Calculations with PBE in the unnamed code were carried out for 9 films with (11-20) faces. The resulting band gap, electron affinity and ionisation energy are summarized in the table.

| crystal | crystal structure | film | band gap (eV) | electron affinity (eV) | ionisation energy (eV) |
|---|---|---|---|---|---|
| MgZnO2(11-20) | P3m1 | 6.6 Å | 2.213 | 3.562 | 5.774 |
| Si2GeSn(11-20) | P3m1 | 6.1 Å, H-capped | 1.816 | 3.228 | 5.044 |
| AlGaBAs3(11-20) | P3m1 | 3.8 Å | 1.611 | 3.872 | 5.482 |
| ScAl6In2N9(11-20) | – | 10 Å, Sc at the surface | 1.521 | 2.968 | 4.489 |
| Zn3CdO4(11-20) | P3m1 | 6.7 Å | 1.112 | 4.798 | 5.910 |
| In2AsP(11-20) | R3m | 10.7 Å | 0.796 | 4.214 | 5.010 |
| TiSiC2(11-20) | P3m1 | 8.0 Å | 0.704 | 3.412 | 4.116 |
| Cs2O(11-20) | R-3m | 6.4 Å | 0.632 | 1.626 | 2.258 |
| GaInSb2(11-20) | R3m | 9.1 Å | 0.622 | 3.950 | 4.572 |

The largest band gap in the table is found for MgZnO2(11-20) (2.213 eV), and the smallest band gap for GaInSb2(11-20) (0.622 eV). Crystals with a larger band gap tend to have a higher ionisation energy as well.

An exception to this tendency is provided by Si2GeSn(11-20) and Zn3CdO4(11-20): Si2GeSn(11-20) has the larger band gap of the two (1.816 eV against 1.112 eV), yet its ionisation energy (5.044 eV) is lower than that of Zn3CdO4(11-20) (5.910 eV). ScAl6In2N9(11-20) and In2AsP(11-20) likewise run counter to the trend, since for ScAl6In2N9(11-20) a larger band gap (1.521 eV versus 0.796 eV) is accompanied by a lower ionisation energy (4.489 eV versus 5.010 eV).